# Table of change in volume per atom and distance to the site's neighbours for point defects in crystals that contain titanium

The table lists the change in volume per atom and distance to the site's neighbours of 7 point defects in crystals that contain titanium, calculated with GFN1-xTB in tblite.

```
crystal  crystal structure                      defect  change in volume (%)  mean distance to neighbours (Å)
TiC               P6_3/mmc   N-doped, cell of 32 atoms                  -0.7                             2.06
Ti8CN3                Cmmm   O-doped, cell of 24 atoms                   0.3                             2.11
TiN              rock salt                     3.7% Sc                   0.2                             2.15
Ti8C5                 R-3m  Ge-doped, cell of 26 atoms                   4.4                             2.46
Ti3CN2                C2/m   F-doped, cell of 36 atoms                   1.2                             2.25
Ti2CN                 Pmmn                    6.25% Pb                   1.3                             2.25
Ti2N              I4_1/amd   H-doped, cell of 30 atoms                  -0.3                             2.09
```

Crystals with a larger distance to the site's neighbours tend to have a larger change in volume per atom. The tendency does not hold for TiN with 3.7% Sc and O-doped Ti8CN3. The distance to the site's neighbours of TiN with 3.7% Sc, 2.15 Å, is larger than that of O-doped Ti8CN3, 2.11 Å, but its change in volume per atom, 0.2 %, is smaller than the 0.3 % of O-doped Ti8CN3. The distance to the site's neighbours ranges from 2.06 Å for N-doped TiC to 2.46 Å for Ge-doped Ti8C5.